Here the density of states near the Fermi level and energy above the bulk of 12 sheets that contain tellurium are shown. Each value was calculated in CP2K, with LDA as the method.

```
crystal            form  DOS within 0.2 eV of the Fermi level (states/eV per atom)  energy above the bulk (J/m²)
SiTe2          2 layers                                                        0.4                         0.197
CuTe           2 layers                                                        0.4                         0.208
SiSnTe2S2      3 layers                                                        0.3                         0.226
ZrTiTe2N       3 layers                                                        0.4                         0.247
TiTeSe         3 layers                                                        0.4                         0.278
ZrTe2      single layer                                                        0.3                         0.307
TiTe2          2 layers                                                        0.4                         0.339
MnFeTe2    single layer                                                        0.6                         0.356
GePbTeC        3 layers                                                        0.2                         0.398
Ni2SbTe2   single layer                                                        0.5                         0.402
B2TeC      single layer                                                        0.3                         0.445
CrTe2          3 layers                                                        0.6                         0.460
```

From these values, no clear connection between energy above the bulk and density of states near the Fermi level can be drawn.